# Outward shift of the neighbours, maximum gap near the Fermi level and maximum shift of a host atom for point defects in crystals that contain phosphorus

For 15 point defects in crystals that contain phosphorus, the outward shift of the neighbours, maximum gap near the Fermi level and maximum shift of a host atom were calculated in VASP 6.6.1 at the LDA level and are listed in the table.

<table>
<tr><th>crystal</th><th>crystal structure</th><th>defect</th><th>mean outward shift of neighbours (Å)</th><th>max. gap near the Fermi level (eV)</th><th>max. shift of a host atom (Å)</th></tr>
<tr><td>B2PN</td><td>R3m</td><td>N vacancy, cell of 27 atoms</td><td>-0.38</td><td>0.6</td><td>1.671</td></tr>
<tr><td>Al2In3AsP4</td><td>R3m</td><td>In vacancy (next to 1 As and 3 P), cell of 29 atoms</td><td>-0.40</td><td>0.7</td><td>0.590</td></tr>
<tr><td>GaIn2AsP2</td><td>P3m1</td><td>Ga vacancy, cell of 23 atoms</td><td>-0.22</td><td>0.5</td><td>0.443</td></tr>
<tr><td>In3AsP2</td><td>P3m1</td><td>In vacancy (next to 3 As and 1 P), cell of 23 atoms</td><td>-0.36</td><td>0.2</td><td>0.380</td></tr>
<tr><td>NaSnP</td><td>P6_3mc</td><td>Sn vacancy, cell of 23 atoms</td><td>-0.28</td><td>0.4</td><td>0.355</td></tr>
<tr><td>GaAlP2</td><td>P3m1</td><td>Ga vacancy (site 1 of 3), cell of 35 atoms</td><td>-0.22</td><td>0.9</td><td>0.248</td></tr>
<tr><td>AlGa2AsP2</td><td>P3m1</td><td>Ga vacancy (next to 4 P), cell of 23 atoms</td><td>-0.16</td><td>1.2</td><td>0.237</td></tr>
<tr><td>Ga3PO7</td><td>R3m</td><td>O vacancy (1-fold site), cell of 32 atoms</td><td>-0.21</td><td>2.5</td><td>0.206</td></tr>
<tr><td>BP</td><td>wurtzite</td><td>B-on-P antisite, cell of 36 atoms</td><td>-0.13</td><td>0.5</td><td>0.141</td></tr>
<tr><td>AlGa2P3</td><td>P3m1</td><td>P-on-Ga antisite (site 2 of 2), cell of 24 atoms</td><td>-0.02</td><td>0.2</td><td>0.133</td></tr>
<tr><td>GaP</td><td>wurtzite</td><td>Ga-on-P antisite, cell of 36 atoms</td><td>0.06</td><td>0.7</td><td>0.091</td></tr>
<tr><td>Al3In2As3P2</td><td>R3m</td><td>As-on-In antisite (next to 3 As and 1 P), cell of 30 atoms</td><td>0.00</td><td>0.4</td><td>0.089</td></tr>
<tr><td>Al6As5P</td><td>P3m1</td><td>P-on-As antisite (site 4 of 5), cell of 36 atoms</td><td>-0.06</td><td>1.3</td><td>0.065</td></tr>
<tr><td>Al4AsP3</td><td>Amm2</td><td>P-on-As antisite, −1.2% biaxial strain in the (001) plane, cell of 32 atoms</td><td>-0.06</td><td>1.1</td><td>0.061</td></tr>
<tr><td>LiZnP</td><td>half-Heusler</td><td>Li-on-Zn antisite, cell of 24 atoms</td><td>0.03</td><td>1.1</td><td>0.037</td></tr>
</table>

At the two ends of the outward shift of the neighbours range are the Ga-on-P antisite in GaP, with 0.06 Å, and the In vacancy in Al2In3AsP4, with -0.40 Å. Crystals with a larger outward shift of the neighbours mostly have a smaller maximum shift of a host atom. Compare the Ga-on-P antisite in GaP and the P-on-As antisite in Al4AsP3: the outward shift of the neighbours of the Ga-on-P antisite in GaP is larger (0.06 Å against -0.06 Å), while its maximum shift of a host atom of 0.091 Å is larger than the 0.061 Å of the P-on-As antisite in Al4AsP3.